### Calculated density of states near the Fermi level and defect formation energy for zirconium vacancies

We calculated the density of states near the Fermi level and defect formation energy of 8 zirconium vacancies with PBEsol, using GPAW 26.7.0, and collected the results in the table below.

```
crystal,crystal structure,defect,DOS within 0.4 eV of the Fermi level (states/eV per atom),defect formation energy (eV)
ZrHf9,P-6m2,"Zr vacancy, cell of 39 atoms",0.93,2.165
Zr2InC,P6_3/mmc,"Zr vacancy, cell of 31 atoms",0.48,5.701
ZrTiSi2,Pmc2_1,"Zr vacancy, cell of 31 atoms",0.46,3.795
ZrHfTiN3,Imm2,"Zr vacancy, cell of 29 atoms",0.31,3.142
ZrAl3,I4/mmm,"Zr vacancy, cell of 31 atoms",0.31,2.933
ZrHfC2,R-3m,"Zr vacancy, cell of 27 atoms",0.29,9.586
Zr3TiC4,Pm-3m,"Zr vacancy, cell of 31 atoms",0.26,9.382
ZrHfCN,R3m,"Zr vacancy, cell of 27 atoms",0.17,5.831
```

Crystals with a higher density of states near the Fermi level mostly showed a lower defect formation energy. The tendency did not hold for the Zr vacancy in Zr2InC compared with the Zr vacancy in ZrAl3: with a higher density of states near the Fermi level (0.48 states/eV per atom against 0.31 states/eV per atom), the Zr vacancy in Zr2InC had a higher defect formation energy, 5.701 eV against 2.933 eV. The density of states near the Fermi level ranged from 0.17 states/eV per atom for the Zr vacancy in ZrHfCN to 0.93 states/eV per atom for the Zr vacancy in ZrHf9.